Computed energy above the bulk and mean nearest-neighbour distance of sheets that contain bismuth

The table lists energy above the bulk and mean nearest-neighbour distance for 8 sheets that contain bismuth. I calculated every value with PET-OMAD-S+D3(BJ), running UPET.

```
crystal              form  energy above the bulk (J/m²)  mean nearest-neighbour distance (Å)
YBi2SbS6         2 layers                         0.530                                 2.65
Bi4SeS5          3 layers                         0.575                                 2.75
Bi2TeSeS     single layer                         0.641                                 2.86
Bi2Se3       single layer                         0.644                                 2.86
Bi2TeSe2     single layer                         0.670                                 2.91
BiSb3Te4Se2      2 layers                         0.721                                 2.95
BiSb5Te6Se3      2 layers                         0.714                                 2.95
Bi2Sb4Te9    single layer                         0.764                                 2.99
```

There is a tendency for a larger mean nearest-neighbour distance to come with a higher energy above the bulk.